Crystals that contain manganese: maximum atomic spin moments

The maximum atomic spin moments of 6 crystals that contain manganese are shown below. They were computed with VASP at the PBE level. The mean atomic mass depends only on the formula. The calculations do not affect it.

\begin{tabular}{lrr}
\hline
crystal & mean atomic mass (u) & max. spin moment of an atom (μB) \\
\hline
MgMnO2 (C2/m) & 28 & 4.39 \\
Zr2Mn12GaSn11 (P-6m2) & 85 & 2.36 \\
Nb6Mn8Ni8Si7 (Fm-3m) & 57 & 1.42 \\
Mn17Ag3Sn3Sb3 (P31m) & 76 & 3.27 \\
Y4Ti2MnCuO12 (P-1) & 38 & 3.64 \\
Mn3Cu3AsP2 (P-62m) & 55 & 3.06 \\
\hline
\end{tabular}

The smallest maximum atomic spin moment is found for Nb6Mn8Ni8Si7, with 1.42 μB. The largest is found for MgMnO2, with 4.39 μB. The mean atomic mass and the maximum atomic spin moment tend to move in opposite directions. A higher mean atomic mass usually goes with a smaller maximum atomic spin moment. Zr2Mn12GaSn11 goes against this tendency when set beside Nb6Mn8Ni8Si7. Its mean atomic mass is higher (85 u against 57 u). Its maximum atomic spin moment is larger (2.36 μB against 1.42 μB).